# Band gaps for a set of crystals of space group P4/nmm that contain antimony

I run PBEsol calculations in FLEUR for 10 crystals of space group P4/nmm that contain antimony, and the table shows the resulting band gaps. The geometries are those relaxed with r2SCAN, a separate step with another method. I include the mean atomic mass for comparison, but it comes straight from the formula, not from the calculations.

| crystal | mean atomic mass (u) | band gap (eV) |
|---|---|---|
| InAuSb | 145 | 0.00 |
| LaPd2Sb2 | 119 | 0.00 |
| NaPbSb | 117 | 0.00 |
| ScHfSb | 115 | 0.00 |
| RbCdSb | 107 | 0.00 |
| BaCdSbF | 98 | 0.25 |
| CsMgSb | 93 | 0.81 |
| RbMgSb | 77 | 1.08 |
| KMgSb | 62 | 1.27 |
| NaMgSb | 56 | 1.05 |

As a rule, though not a strict one, a crystal with a higher mean atomic mass has a smaller band gap. Against this tendency, RbMgSb has a higher mean atomic mass than NaMgSb (77 u against 56 u) and yet a larger band gap (1.08 eV against 1.05 eV).

With one element going down a group (NaMgSb 1.05 eV, KMgSb 1.27 eV, RbMgSb 1.08 eV, CsMgSb 0.81 eV), the band gap changes direction along the way. Of the crystals in the table, 4 contain magnesium. Their mean band gap is 1.05 eV, against 0.04 eV for the others.